The following table collects calculated values of the minimum optical phonon frequency, formation energy, maximum zone-centre phonon frequency without LO shift and lattice parameter a for 6 crystals of space group P-6. Each value was obtained with PBE, as implemented in the unnamed code.

```json
[
  {"crystal": "CaZnGeSe3", "min. optical phonon at Γ (cm⁻¹)": -130.3, "formation energy (eV/atom)": -0.614, "max. phonon at Γ, no LO shift (cm⁻¹)": 175.83, "a (Å)": 6.9066},
  {"crystal": "CaMgGeSe3", "min. optical phonon at Γ (cm⁻¹)": -140.4, "formation energy (eV/atom)": -0.892, "max. phonon at Γ, no LO shift (cm⁻¹)": 205.47, "a (Å)": 6.9566},
  {"crystal": "CaHgGeSe3", "min. optical phonon at Γ (cm⁻¹)": 30.5, "formation energy (eV/atom)": -0.581, "max. phonon at Γ, no LO shift (cm⁻¹)": 296.62, "a (Å)": 7.1342},
  {"crystal": "Zr3Sn3N8", "min. optical phonon at Γ (cm⁻¹)": 56.1, "formation energy (eV/atom)": -0.507, "max. phonon at Γ, no LO shift (cm⁻¹)": 757.16, "a (Å)": 8.9629},
  {"crystal": "Ti3Sn3N8", "min. optical phonon at Γ (cm⁻¹)": 61.4, "formation energy (eV/atom)": -0.457, "max. phonon at Γ, no LO shift (cm⁻¹)": 792.91, "a (Å)": 8.6397},
  {"crystal": "Hf3Sn3N8", "min. optical phonon at Γ (cm⁻¹)": 52.5, "formation energy (eV/atom)": -0.540, "max. phonon at Γ, no LO shift (cm⁻¹)": 772.53, "a (Å)": 8.9333}
]
```

A larger lattice parameter a usually goes together with a higher formation energy in this table. The tendency does not hold for CaMgGeSe3 and CaZnGeSe3. Of the two, CaMgGeSe3 has the larger lattice parameter a, at 6.9566 Å compared with 6.9066 Å. Its formation energy, however, is lower: −0.892 eV/atom compared with −0.614 eV/atom.

Down the group, the lattice parameter a does not change in one direction: Ti3Sn3N8 8.6397 Å, Zr3Sn3N8 8.9629 Å, Hf3Sn3N8 8.9333 Å. The lattice parameter a ranges from 6.9066 Å for CaZnGeSe3 to 8.9629 Å for Zr3Sn3N8. The lattice parameter a hardly separates CaZnGeSe3 (6.9066 Å) from CaMgGeSe3 (6.9566 Å). The formation energy does, with −0.614 eV/atom against −0.892 eV/atom.

Imaginary phonon frequencies appear in the table with a minus sign. A structure with such a mode is not stable in its present form.